Band gap, mean nearest-neighbour distance, surface energy and density of states near the Fermi level computed for a set of films with (11-20) faces

The table lists the band gap, mean nearest-neighbour distance, surface energy and density of states near the Fermi level of 10 films with (11-20) faces, calculated with PBEsol in VASP.

| crystal | crystal structure | film | band gap (eV) | mean nearest-neighbour distance (Å) | surface energy (J/m²) | DOS within 0.2 eV of the Fermi level (states/eV per atom) |
|---|---|---|---|---|---|---|
| AlCu(11-20) | WC type | 4.1 Å | 0.000 | 2.44 | 1.4 | 0.44 |
| VN(11-20) | WC type | 5.4 Å | 0.000 | 1.94 | 3.6 | 0.76 |
| Ni(11-20) | hcp | 7.3 Å | 0.000 | 2.35 | 2.6 | 1.71 |
| HfNbCN(11-20) | P3m1 | 6.2 Å | 0.000 | 2.09 | 3.3 | 0.59 |
| CoNiPt(11-20) | P3m1 | 6.5 Å | 0.000 | 2.40 | 2.4 | 1.22 |
| TaN(11-20) | WC type | 13.2 Å | 0.000 | 2.17 | 3.5 | 0.37 |
| ZrHfCN(11-20) | R3m | 9.7 Å | 0.000 | 2.19 | 3.4 | 0.38 |
| Al4CoRu(11-20) | R-3m | 4.0 Å | 0.000 | 2.34 | 1.6 | 0.55 |
| CaMn2Sb2(11-20) | P-3m1 | 8.3 Å | 0.000 | 2.69 | 0.7 | 0.92 |
| HfSn(11-20) | R-3m | 6.4 Å | 0.000 | 2.93 | 1.4 | 1.22 |

The mean nearest-neighbour distance ranges from 1.94 Å for VN(11-20) to 2.93 Å for HfSn(11-20). The mean nearest-neighbour distance tends to fall as the surface energy rises across the table. Ni(11-20) has a higher surface energy than Al4CoRu(11-20), 2.6 J/m² against 1.6 J/m². Its mean nearest-neighbour distance is nevertheless larger, 2.35 Å against 2.34 Å.